## Crystals that contain oxygen: calculated density and volume per atom

Gathered in the table are 9 crystals that contain oxygen, together with their density and volume per atom as calculated with the unnamed code using PBE. The column of mean atomic masses derives from the formulas and not from the calculations.

| crystal | structure | density (g/cm³) | volume per atom (Å³) | mean atomic mass (u) |
|---|---|---|---|---|
| MgCd2O3 | P-3m1 | 6.7 | 12.2 | 49.52 |
| Ga3BiO4 | I-42m | 6.6 | 15.1 | 60.27 |
| Zn3O | I4/mmm | 6.3 | 13.9 | 53.03 |
| ZnIn2O6 | P-3m1 | 6.3 | 11.5 | 43.45 |
| Zn2GaO2 | P6/mmm | 4.3 | 18.1 | 46.50 |
| Sr2NbO2 | P6/mmm | 2.5 | 40.0 | 60.03 |
| CaO | I4/mcm | 2.5 | 18.8 | 28.04 |
| Be3TeO2 | P6/mmm | 2.5 | 21.1 | 31.11 |
| Ca2Al2O | P4/mmm | 1.9 | 25.9 | 30.02 |

Of the crystals in the table, MgCd2O3 has the highest density, at 6.7 g/cm³, while Ca2Al2O has the lowest, at 1.9 g/cm³. On the whole, the density and the volume per atom move in opposite directions: where the density is higher, the volume per atom is usually smaller. A counterexample is provided by Ga3BiO4, whose density is higher than that of ZnIn2O6 (6.6 g/cm³ against 6.3 g/cm³) while its volume per atom is larger (15.1 Å³ against 11.5 Å³). The larger volume per atom of Ga3BiO4 is more than offset by the heavier atoms it contains, with a mean mass of 60.27 u compared with 43.45 u for ZnIn2O6, and this is why Ga3BiO4 is the denser of the two. For the 3 crystals that contain zinc, the mean density comes to 5.6 g/cm³, and for the remaining crystals to 3.8 g/cm³.